The table lists 8 crystals that contain chlorine with their formation energy, density, band gap and volume per atom. All values were calculated with vdW-DF-cx in SIESTA 5.4.2.

```
crystal	structure	formation energy (eV/atom)	density (g/cm³)	band gap (eV)	volume per atom (Å³)
Ag3SCl2	Immm	-0.3973	6.00	0.000	19.678
ZrBN2Cl	I-4m2	-1.4458	4.02	2.493	13.665
SnCl2	fluorite	-1.3767	3.92	2.627	26.770
VInP2Cl2	P-6m2	-0.5501	3.81	0.000	21.704
Ti3SnN4Cl4	Cmm2	-1.4998	3.64	1.144	17.515
ZrTi3N4Cl4	Cmm2	-1.9836	3.43	0.801	17.451
Sc2Br3Cl3	R3	-2.4287	3.41	2.873	26.502
VMoCl6	P-31m	-1.2730	3.16	0.000	23.651
```

In most cases, a crystal with a higher formation energy has a smaller band gap. This is a tendency, not a law. Among the departures from this tendency is SnCl2. Its formation energy of -1.3767 eV/atom exceeds the -1.9836 eV/atom of ZrTi3N4Cl4, whereas its band gap (2.627 eV) is larger than the 0.801 eV found for ZrTi3N4Cl4.